Here are the calculated distance to the site's neighbours and maximum gap near the Fermi level for 6 point defects in crystals that contain phosphorus, obtained with PBE in Quantum ESPRESSO 7.5.

```
crystal  crystal structure                                           defect  mean distance to neighbours (Å)  max. gap near the Fermi level (eV)
Mg2PBr                  Cm  25% Se, −3% biaxial strain in the (11-20) plane                            2.611                                 0.4
B3PN2                   Cm                       Al-doped, cell of 36 atoms                            1.768                                 0.8
P                        –                                  6.25% Sb, sheet                            2.567                                 0.9
GaP               wurtzite                                           25% Zn                            2.385                                 1.0
AlInP2                 R3m                       Ge-doped, cell of 28 atoms                            2.430                                 1.1
AlP               wurtzite                                          5.56% S                            2.446                                 2.0
```

The maximum gap near the Fermi level does not follow the distance to the site's neighbours in any clear way in this set. Ge-doped AlInP2 and AlP with 5.56% S show that a similar distance to the site's neighbours need not mean a similar maximum gap near the Fermi level: 2.430 Å and 2.446 Å, but 1.1 eV and 2.0 eV.